Band gaps of crystals that contain germanium: calculated values

The table below lists the band gaps of 9 crystals that contain germanium, as they were calculated with optB88-vdW in VASP. The atomic positions and cells had been relaxed with rev-vdW-DF2 before the present calculations were made. The mean atomic mass listed in the table followed from the formula alone, not from the calculations.

```
crystal      structure  band gap (eV)  mean atomic mass (u)
GeSnSe2         Pmc2_1           0.67                 87.32
Si4Ge3Sn4C5       P3m1           0.00                 54.07
CdGePCl           P3m1           0.00                 62.87
Hf2Si4Ge3C3       P3m1           0.00                 60.27
Ge3SnTe2Se2         Pm           0.32                 93.72
GeS               Pnma           1.15                 52.34
Ta4Ge3Sn4C5       P3m1           0.00                 92.29
GeBiSbS4           R3m           0.57                 75.94
GeBiSbTe4          R3m           0.35                130.54
```

Averaged over the 3 crystals that contain carbon, the band gap came to 0.00 eV, against 0.51 eV for the remaining crystals. In this table, knowing the band gap of a crystal said little about its mean atomic mass.